**Computed work function and mean nearest-neighbour distance for films with (110) faces**

Each of the 10 films with (110) faces below is given with its work function and mean nearest-neighbour distance. These were calculated with PBEsol in VASP 6.6.1.

```
crystal,crystal structure,film,work function (eV),mean nearest-neighbour distance (Å)
TaNbC2(110),P4/mmm,4.4 Å,3.440,2.135
Lu3Sn2Se5(110),–,"10 Å, Sn at the surface",3.579,2.778
Fe4Ni(110),I4/m,8.8 Å,4.160,2.402
Sn(110),–,"10 Å, Sn at the surface",4.264,2.964
TiCo2Sn(110),Heusler,6.4 Å,4.412,2.486
SnAs(110),rock salt,12.1 Å,4.524,2.750
HgPtSn(110),half-Heusler,11.3 Å,4.624,2.747
Al2NiAgRu(110),I4mm,6.3 Å,4.727,2.488
Fe2CoNi(110),Pmmm,6.1 Å,5.004,2.446
CuAu3(110),P4/mmm,6.1 Å,5.118,2.689
```

The mean nearest-neighbour distance and the work function show no clear relation here.